The following table gives calculated values of the density and mean nearest-neighbour distance for 8 crystals that contain aluminium. All calculations were carried out with PBEsol in Quantum ESPRESSO 7.5.

| crystal | structure | density (g/cm³) | mean nearest-neighbour distance (Å) |
|---|---|---|---|
| Al3Ga3As2N4 | P3m1 | 4.8 | 1.998 |
| AlIn3N4 | Pm | 6.3 | 2.019 |
| Y2AlGaN4 | P2/m | 5.9 | 2.211 |
| AlW4S8 | F-43m | 7.5 | 2.320 |
| AlIn5Ni3 | P3m1 | 7.8 | 2.581 |
| Al5Ir | R-3c | 6.1 | 2.681 |
| Al3InSb4 | P-4m2 | 4.7 | 2.687 |
| Al3GaBi4 | P-43m | 6.4 | 2.749 |

Among the crystals of the table, AlIn5Ni3 had the highest density, at 7.8 g/cm³, and Al3InSb4 the lowest, at 4.7 g/cm³. The values of the density were scattered without a clear pattern when set against the mean nearest-neighbour distance. The crystals Al3Ga3As2N4 and AlIn3N4 had nearly the same mean nearest-neighbour distance, 1.998 Å and 2.019 Å, but clearly different values of the density: 4.8 g/cm³ and 6.3 g/cm³.